Density, formation energy and lattice parameter a across crystals of space group P2_1/c that contain selenium

For 8 crystals of space group P2_1/c that contain selenium, we calculated the density, formation energy and lattice parameter a with PET-OMAD-S, using UPET, and collect the results here. The mean atomic mass column is taken from the formulas rather than computed.

| crystal | density (g/cm³) | formation energy (eV/atom) | a (Å) | mean atomic mass (u) |
|---|---|---|---|---|
| ZrHfSe4 | 6.62 | −1.20 | 7.05 | 97.60 |
| CsGaSe3 | 4.66 | −0.77 | 7.61 | 87.91 |
| CsBSe3 | 4.48 | −0.58 | 7.58 | 76.13 |
| MgBeSe4 | 5.03 | −0.58 | 6.12 | 58.20 |
| RuPSe | 7.29 | −0.54 | 5.90 | 70.34 |
| TaInSe2S2 | 6.78 | −0.52 | 6.29 | 86.31 |
| Pt5Se4 | 13.00 | −0.32 | 6.58 | 143.48 |
| PdSeS | 5.97 | −0.30 | 5.66 | 72.48 |

On the whole, entries whose lattice parameter a is larger show a lower formation energy. Pt5Se4 runs against this trend: its lattice parameter a is larger than that of MgBeSe4 (6.58 Å against 6.12 Å), yet its formation energy, at −0.32 eV/atom, is higher than the −0.58 eV/atom of MgBeSe4. Of all entries, PdSeS has the highest formation energy, at −0.30 eV/atom, and ZrHfSe4 the lowest, at −1.20 eV/atom.